The table below lists the mean nearest-neighbour distance and band gap of 9 crystals that contain nitrogen, calculated with HISS in the unnamed plane-wave code. The column for mean atomic mass needs no calculation, since it follows from the chemical formula.

| crystal | mean nearest-neighbour distance (Å) | band gap (eV) | mean atomic mass (u) |
|---|---|---|---|
| MoN (P6_3/mmc) | 2.13 | 0.0 | 54.98 |
| Sc3N2 (R-3m) | 2.20 | 0.0 | 32.58 |
| Cu3N (ReO3 type) | 1.91 | 1.3 | 51.16 |
| MgHfN2 (P3m1) | 2.07 | 4.1 | 57.70 |
| HfZnN2 (P3m1) | 2.02 | 3.9 | 67.97 |
| PtN2 (Pa-3) | 1.63 | 3.6 | 74.36 |
| AlN (P4_2/mnm) | 1.85 | 6.2 | 20.49 |
| BN (wurtzite) | 1.55 | 7.3 | 12.41 |
| TiNb2CN2 (I4/mmm) | 2.10 | 0.0 | 45.62 |

Crystals with a larger band gap mostly have a smaller mean nearest-neighbour distance. Not every pair follows the pattern. For MgHfN2 and Cu3N, the band gaps are 4.1 eV and 1.3 eV, so MgHfN2 has the larger band gap, yet the mean nearest-neighbour distances are 2.07 Å and 1.91 Å, and the mean nearest-neighbour distance of MgHfN2 is the larger one.